Below are MACE-MPA-0 results for 19 crystals that contain bismuth. The calculations were run in MACE and give the density, Debye temperature and formation energy of each crystal.

| crystal | structure | density (g/cm³) | elastic Debye temperature (K) | formation energy (eV/atom) |
|---|---|---|---|---|
| InBiSbAs | R3m | 7.63 | 137.2 | 0.064 |
| CuAgSnBi | P3m1 | 8.96 | 156.8 | 0.052 |
| Bi5Sb3 | R3m | 8.27 | 116.4 | −0.006 |
| GaIn2BiSb2 | Imm2 | 5.96 | 170.0 | −0.072 |
| PtBi | NiAs type | 14.20 | 161.9 | −0.302 |
| Li2AgBi | Cmcm | 6.32 | 181.3 | −0.320 |
| ThBi | Imma | 12.10 | 121.0 | −0.349 |
| LaPb2Bi | P4/mmm | 10.18 | 126.2 | −0.502 |
| KTl2Bi3S6 | C2/m | 6.27 | 193.4 | −0.564 |
| Al2Ga2Bi2S9 | Pbam | 4.22 | 260.9 | −0.603 |
| Y4Bi3Sb | Pm-3m | 7.28 | 218.5 | −0.971 |
| Bi4TeSeO4 | Cmmm | 9.26 | 198.6 | −1.062 |
| NaLiBi2O6 | Cmmm | 6.58 | 363.5 | −1.214 |
| Ca8Bi3PO2 | Amm2 | 4.56 | 282.4 | −1.577 |
| Na2BiSbO4 | C2 | 5.68 | 259.8 | −1.586 |
| ZnSiBi2O6 | R3 | 8.41 | 255.9 | −1.790 |
| K2NbBiO6 | R3 | 4.68 | 312.5 | −1.939 |
| Sc3BiO6 | R32 | 5.57 | 469.2 | −3.058 |
| YSc2BiO6 | P-6m2 | 5.59 | 433.5 | −3.074 |

The Debye temperature of Sc3BiO6 is the highest in this set, at 469.2 K. At the other end, Bi5Sb3 has a Debye temperature of 116.4 K. Debye temperature and formation energy tend to move in opposite directions. Where the Debye temperature is higher, the formation energy is usually lower. Compare GaIn2BiSb2 with LaPb2Bi. The Debye temperature is 170.0 K for GaIn2BiSb2 and 126.2 K for LaPb2Bi. The formation energy, however, is −0.072 eV/atom for GaIn2BiSb2 and −0.502 eV/atom for LaPb2Bi, so that of GaIn2BiSb2 is higher. The 8 crystals that contain oxygen have a mean Debye temperature of 321.9 K. For the others, the mean is 167.6 K.